For 7 crystals of 5 elements, the density and Young's modulus were determined by calculation. The method was PBE and the code was VASP 6.6.1.

| crystal | structure | density (g/cm³) | Young's modulus (GPa) |
|---|---|---|---|
| Ba4ZrHf2SnO12 | I4/mmm | 7.305 | 236.36 |
| LaScAlBiO6 | R3 | 6.397 | 136.75 |
| AlGaIn2As3P | Pmm2 | 4.706 | 83.67 |
| AlGaIn2AsP3 | Cm | 4.251 | 92.96 |
| Al3InSb2AsP | Pmm2 | 4.136 | 79.30 |
| BaScAlB2O7 | R3 | 2.873 | 59.91 |
| NaLiMgC2O6 | R3 | 2.468 | 75.07 |

Ba4ZrHf2SnO12 shows the highest density of the set (7.305 g/cm³). At the other end lies NaLiMgC2O6, with 2.468 g/cm³. In broad terms, the Young's modulus tends to be higher where the density is higher. Comparing AlGaIn2As3P with AlGaIn2AsP3 illustrates a departure from the trend. With a density of 4.706 g/cm³ against 4.251 g/cm³, AlGaIn2As3P might be expected to follow the pattern, yet its Young's modulus of 83.67 GPa is lower than the 92.96 GPa found for AlGaIn2AsP3.